Computed density and mean nearest-neighbour distance of crystals that contain copper

Each row of the table is one of 14 crystals that contain copper. The columns hold density and mean nearest-neighbour distance, and these were computed in SevenNet 0.13.0 with SevenNet-l3i5.

| crystal | structure | density (g/cm³) | mean nearest-neighbour distance (Å) |
|---|---|---|---|
| CuRhO2 | R-3m | 6.8 | 1.9012 |
| AlInCu2F8 | Immm | 4.2 | 1.9496 |
| SrCu2O2 | I4_1/amd | 5.4 | 1.9759 |
| Na3CuO3 | P4_2/mnm | 3.1 | 2.0318 |
| ZnCuS2 | P-4m2 | 4.2 | 2.2898 |
| Co6Cu | Cmcm | 8.6 | 2.3218 |
| CuSe2 | Pnnm | 6.2 | 2.4344 |
| InCuSe2 | Pmn2_1 | 5.5 | 2.4856 |
| CdCu2SnSe4 | I-42m | 5.5 | 2.4972 |
| NiCu6 | C2/m | 9.0 | 2.5125 |
| TiAl8NiCu2 | P422 | 4.0 | 2.5525 |
| YAl8Cu4 | I4/mmm | 4.7 | 2.6379 |
| CdCu2GeTe4 | I-42m | 5.8 | 2.6383 |
| TiCu | WC type | 6.2 | 2.7568 |

Put the mean nearest-neighbour distance column next to the density column and no pattern appears. In this set there is no clear link between them. CdCu2SnSe4 has a mean nearest-neighbour distance of 2.4972 Å and NiCu6 one of 2.5125 Å, so the two are nearly equal in this respect. Their density tells a different story: 5.5 g/cm³ for CdCu2SnSe4, 9.0 g/cm³ for NiCu6. For the mean nearest-neighbour distance, the two ends of the range are TiCu and CuRhO2. TiCu sits at the top with 2.7568 Å, and CuRhO2 sits at the bottom with 1.9012 Å.